## Computed mean nearest-neighbour distance and band gap of crystals of space group R3c

For 8 crystals of space group R3c, the mean nearest-neighbour distance and band gap given here come from PBEsol calculations run in Quantum ESPRESSO 7.5.

| crystal | mean nearest-neighbour distance (Å) | band gap (eV) |
|---|---|---|
| ZrZnO3 | 2.01 | 3.70 |
| VFeO3 | 1.90 | 0.00 |
| HfCdO3 | 2.09 | 2.43 |
| HfZnO3 | 2.00 | 3.57 |
| MgSnO3 | 2.04 | 2.41 |
| TiZnO3 | 1.89 | 2.89 |
| VMnO3 | 1.93 | 0.00 |
| RuSbO3 | 2.08 | 0.00 |

No clear link between mean nearest-neighbour distance and band gap appears among these crystals. The band gap does not change in one direction through TiZnO3 2.89 eV, ZrZnO3 3.70 eV, HfZnO3 3.57 eV, although only a single element descends its group.